## Calculated density of states near the Fermi level, distance to the site's neighbours and change in volume per atom of point defects in crystals that contain tantalum

This table holds the density of states near the Fermi level, distance to the site's neighbours and change in volume per atom for 12 point defects in crystals that contain tantalum. None of it is measured: the numbers were computed with PBE+D3(BJ), using the unnamed plane-wave code.

| crystal | crystal structure | defect | DOS within 0.4 eV of the Fermi level (states/eV per atom) | mean distance to neighbours (Å) | change in volume (%) |
|---|---|---|---|---|---|
| TaNbW2S8 | Cm | Sc-doped, cell of 24 atoms | 0.452 | 2.5175 | 2.7 |
| TaMoSe4 | P-6m2 | Br-doped, cell of 24 atoms | 0.251 | 2.6737 | 1.0 |
| TaW2MoS8 | Pmm2 | 25% Nb | 0.335 | 2.4446 | 0.9 |
| TaS2 | P6_3/mmc | 2.78% Cl | 0.577 | 2.5706 | 0.5 |
| TaMoSeS3 | P3m1 | P-doped, cell of 24 atoms | 0.371 | 2.4556 | -0.3 |
| TaSnSe2S2 | Pm | P-doped, cell of 24 atoms | 0.301 | 2.5651 | -0.4 |
| TaPt3Se6S2 | Pm | N-doped, cell of 36 atoms | 0.259 | 2.0800 | -0.7 |
| TaMo3S8 | P-6m2 | Re-doped, cell of 36 atoms | 0.291 | 2.3885 | -0.8 |
| Ta2Mo2Te3S5 | Cm | P-doped, cell of 24 atoms | 0.514 | 2.4512 | -1.0 |
| TaSe2 | P6_3/mmc | V-doped, cell of 24 atoms | 0.598 | 2.5396 | -1.0 |
| TaWSe2S2 | P3m1 | 25% As | 0.393 | 2.7877 | -1.6 |
| TaMoS4 | P-6m2 | Re-doped, cell of 24 atoms | 0.413 | 2.3988 | -1.7 |

- No crystal in the table has a distance to the site's neighbours above that of TaWSe2S2 with 25% As (2.7877 Å) or below that of N-doped TaPt3Se6S2 (2.0800 Å).
- We see no clear connection between the distance to the site's neighbours and the density of states near the Fermi level in these crystals.
- Sc-doped TaNbW2S8 and V-doped TaSe2 have nearly the same distance to the site's neighbours, 2.5175 Å and 2.5396 Å, but clearly different values of the density of states near the Fermi level, 0.452 states/eV per atom and 0.598 states/eV per atom.